### Calculated values of mean nearest-neighbour distance, elastic constant C33 and density for crystals of space group I4/mmm that contain tin

All values in the table below are results of calculations with SevenNet-0 in SevenNet. They give the mean nearest-neighbour distance, elastic constant C33 and density of 6 crystals of space group I4/mmm that contain tin.

```
crystal,mean nearest-neighbour distance (Å),C33 (GPa),density (g/cm³)
Sn4PbTe4Se,3.1393,102,6.521
CaMg2Sn2S5,2.6373,97,3.604
Ba3Sn2O7,2.2657,188,6.544
Cs2Sn2BrCl5,3.0622,39,3.444
Mg2HgSn2S5,2.6240,90,4.932
CoNi2Sn6,2.6976,118,7.961
```

The elastic constant C33 and the density tend to rise together across the table. Of CaMg2Sn2S5 and Mg2HgSn2S5, it is CaMg2Sn2S5 that has the higher elastic constant C33 (97 GPa, against 90 GPa for Mg2HgSn2S5). Its density, however, is lower: 3.604 g/cm³ against 4.932 g/cm³. The highest elastic constant C33 in the table belongs to Ba3Sn2O7, with 188 GPa, and the lowest to Cs2Sn2BrCl5, with 39 GPa. Not all of these crystals are necessarily accessible in practice. Calculations of this kind do not settle the question, and some of the crystals exist only on paper.